Using PET-OMAD-S in UPET, we calculated the density and elastic constant C13 of 14 crystals that contain tellurium, and the results are collected in the table below.

```
crystal      structure  density (g/cm³)  C13 (GPa)
KLiHgTe2         I-4m2            5.582      11.06
Mg2TeS            P3m1            3.145      31.44
Pb2TeS            R-3m            8.098      40.54
Cd2TeSe          P-4m2            5.758      39.07
Zn3Te2Se        I4/mmm            6.857      43.31
Sr2CaTe3         P-3m1            4.823      25.72
TaTe4           P4/mcc            7.960       9.68
SnPbTeSe           R3m            7.436      42.99
BaPdTe          I4_1md            7.169      41.39
Ga2TeS            R-3m            5.924      45.11
Zn2Sn2TeSe3     P4/mmm            6.485      30.76
Mg2Zn2CdTe5      I-4m2            4.933      33.71
Hg2TeS            P3m1            7.795      33.68
GePbTeSe           R3m            7.409      28.15
```

Ga2TeS has the highest elastic constant C13 in the table, 45.11 GPa, and TaTe4 the lowest elastic constant C13, 9.68 GPa. As far as this table goes, the elastic constant C13 and the density seem to be unrelated.